The band gap, formation energy and volume per atom of crystals that contain calcium

Calculations with HSE06 in the unnamed code gave the band gap, formation energy and volume per atom of 10 crystals that contain calcium. These values are collected in the table. The mean atomic mass comes from the formula alone. No calculation is needed for it.

```
crystal	band gap (eV)	mean atomic mass (u)	formation energy (eV/atom)	volume per atom (Å³)
Ca3V2O8 (C2/m)	5.2	26.93	-2.9152	13.102
Ca2SiGeO6 (Fm-3m)	4.1	27.69	-2.5831	9.707
SrCaO2 (P4/mmm)	4.9	39.92	-2.8300	15.564
BaSrCa2Nb2O9 (P-3m1)	4.6	42.33	-2.9074	15.634
CaLa2MnO6 (R-3)	4.3	46.88	-2.9290	12.974
Ca2PtO4 (Pbam)	2.9	48.46	-2.0399	12.494
CaHfN2 (I4_1/amd)	1.1	61.65	-1.5251	12.876
CaCu2Te2 (P-3m1)	1.9	84.47	-0.8263	24.268
CaAl2Te4 (P-42m)	2.0	86.35	-0.8388	36.932
CaAu2Sn2 (C2/m)	0.0	134.29	-0.4831	24.553
```

The band gap is largest for Ca3V2O8 and smallest for CaAu2Sn2. The values are 5.2 eV and 0.0 eV. In most pairs of crystals, the one with the higher formation energy has the smaller band gap.

Check SrCaO2 and CaLa2MnO6 for yourself. SrCaO2 has the higher formation energy (−2.8300 eV/atom, against −2.9290 eV/atom for CaLa2MnO6), yet its band gap (4.9 eV) is larger than that of CaLa2MnO6 (4.3 eV). Split the table in two. The 6 crystals that contain oxygen average 4.3 eV in band gap. The others average 1.2 eV.

Calculations of this kind do not show whether all these crystals can be made. Some exist only on paper.